Calculated minimum direct gap, ionisation energy and electron affinity for films with (110) faces

The table below holds calculated values of minimum direct gap, ionisation energy and electron affinity for 8 films with (110) faces. All of them come from rSCAN runs in VASP. The structures come from a prior relaxation with r2SCAN.

```
crystal            crystal structure             film  minimum direct gap (eV)  ionisation energy (eV)  electron affinity (eV)
KCl(110)                   rock salt           13.3 Å                     5.09                   6.126                   1.034
Si(110)                         Ia-3  9.3 Å, H-capped                     0.76                   4.724                   3.962
MgSe(110)                zinc blende            8.4 Å                     3.41                   6.567                   3.222
ZnCu2GeSe2S2(110)             Pmn2_1           10.0 Å                     1.26                   5.110                   3.847
Al4CO4(110)                   Cmc2_1            9.6 Å                     0.32                   4.213                   3.932
BeSe(110)                zinc blende           20.1 Å                     3.26                   6.246                   3.459
ZrSnS4(110)                     Imma            7.7 Å                     1.16                   6.487                   5.340
SrCaPCl(110)                  P4/mmm            9.1 Å                     1.15                   3.578                   2.432
```

Al4CO4(110) shows the smallest minimum direct gap, 0.32 eV, and KCl(110) the largest, 5.09 eV. In most pairs of crystals, the one with the higher ionisation energy also has the larger minimum direct gap. ZrSnS4(110) breaks the pattern relative to KCl(110). Its ionisation energy is higher (6.487 eV against 6.126 eV), and still its minimum direct gap is smaller (1.16 eV against 5.09 eV).